Results for films with (010) faces: band gap, surface energy, ionisation energy and electron affinity

This table collects the band gap, surface energy, ionisation energy and electron affinity of 16 films with (010) faces. Each value was calculated in Quantum ESPRESSO with PBEsol.

```
crystal,crystal structure,film,band gap (eV),surface energy (J/m²),ionisation energy (eV),electron affinity (eV)
Sc3AlN4(010),P2_1/m,6.2 Å,1.107,2.64,3.69,2.583
KAgO2(010),P2_1/c,3.7 Å,1.288,0.13,3.88,2.594
BaHfAg2O4(010),C2/m,8.5 Å,1.870,0.51,4.48,2.608
Ga3SbAsP(010),Imm2,8.1 Å,0.581,0.63,4.66,4.078
AlBN2(010),Cm,4.0 Å,1.048,2.79,4.84,3.790
Ga3As2P(010),Imm2,5.9 Å,0.259,0.75,5.18,4.917
Al2GaIn3As3P3(010),Cm,18.4 Å,0.998,0.75,5.19,4.193
Pb2O3(010),Cmcm,11.1 Å,1.192,0.35,5.25,4.056
Al3SbAsP(010),Cm,6.1 Å,0.149,0.81,5.31,5.159
Cd3Te2Se(010),Imm2,13.5 Å,1.062,0.26,5.33,4.267
AlB3PN3(010),Cm,5.6 Å,1.642,1.09,5.37,3.729
MgGeN2(010),Pna2_1,16.6 Å,2.263,1.80,5.54,3.275
KCSN(010),Pbcm,9.9 Å,4.153,0.18,5.97,1.821
LiC(010),Immm,9.6 Å,2.809,0.92,6.18,3.375
TaNbO5(010),P2_1/m,9.6 Å,2.072,0.80,6.19,4.122
TaAlO4(010),Pbcn,16.9 Å,3.284,1.41,7.13,3.841
```

A crystal with a larger band gap usually has a smaller electron affinity, with some exceptions. TaAlO4(010) and Sc3AlN4(010) run against this tendency. TaAlO4(010) has the larger band gap of the two (3.284 eV and 1.107 eV), while its electron affinity is larger (3.841 eV and 2.583 eV).

The electron affinity ranges from 1.821 eV for KCSN(010) to 5.159 eV for Al3SbAsP(010). The mean electron affinity is 4.587 eV among the 4 crystals that contain arsenic and 3.338 eV among the others.